The substitution energy, distance to the site's neighbours and change in volume per atom in this table came from PET-OMat-S calculations run in UPET 0.3.1, one for each of the 10 tantalum-doped crystals that contain nitrogen.

| crystal | crystal structure | defect | substitution energy (eV) | mean distance to neighbours (Å) | change in volume (%) |
|---|---|---|---|---|---|
| WN | WC type | Ta-doped, cell of 36 atoms | −2.1 | 2.2165 | 0.374 |
| HfNbCN | R3m | Ta-doped, cell of 28 atoms | −0.2 | 2.2351 | −0.143 |
| Hf2Ti2NbN5 | R3m | Ta-doped, cell of 40 atoms | −0.1 | 2.2021 | −0.103 |
| Hf4CN | Cmmm | Ta-doped, cell of 24 atoms | 0.2 | 2.1953 | −0.881 |
| HfNbN2 | P-6m2 | Ta-doped, cell of 36 atoms | 1.4 | 2.2281 | −0.398 |
| HfTiN2 | P4/mmm | Ta-doped, cell of 32 atoms | 1.5 | 2.2009 | −0.658 |
| ZrHfTiN3 | P3m1 | Ta-doped, cell of 24 atoms | 1.6 | 2.2397 | −1.130 |
| Hf5TiN6 | P-3m1 | Ta-doped, cell of 48 atoms | 1.7 | 2.2419 | −0.385 |
| Zr3HfN4 | Pm-3m | Ta-doped, cell of 32 atoms | 1.8 | 2.2955 | −0.547 |
| ZrN | rock salt | Ta-doped, cell of 54 atoms | 1.8 | 2.2498 | −0.492 |

There was a rough trend: a larger distance to the site's neighbours tended to come with a higher substitution energy. Take Ta-doped HfNbCN and Ta-doped HfTiN2. Ta-doped HfNbCN had a larger distance to the site's neighbours (2.2351 Å vs. 2.2009 Å) but a lower substitution energy (−0.2 eV vs. 1.5 eV), which went against the trend. When we split the table, the 3 crystals that contain zirconium averaged a distance to the site's neighbours of 2.2617 Å and the rest one of 2.2171 Å. Ta-doped Hf2Ti2NbN5 had a distance to the site's neighbours of 2.2021 Å and Ta-doped HfTiN2 one of 2.2009 Å, nearly equal, yet the substitution energy of Ta-doped Hf2Ti2NbN5 was −0.1 eV and that of Ta-doped HfTiN2 was 1.5 eV. Ta-doped Zr3HfN4 stood out with the largest distance to the site's neighbours of the set, 2.2955 Å, and Ta-doped Hf4CN with the smallest distance to the site's neighbours, 2.1953 Å.

The defect energies were for neutral defects, with atoms exchanged with the pure elements.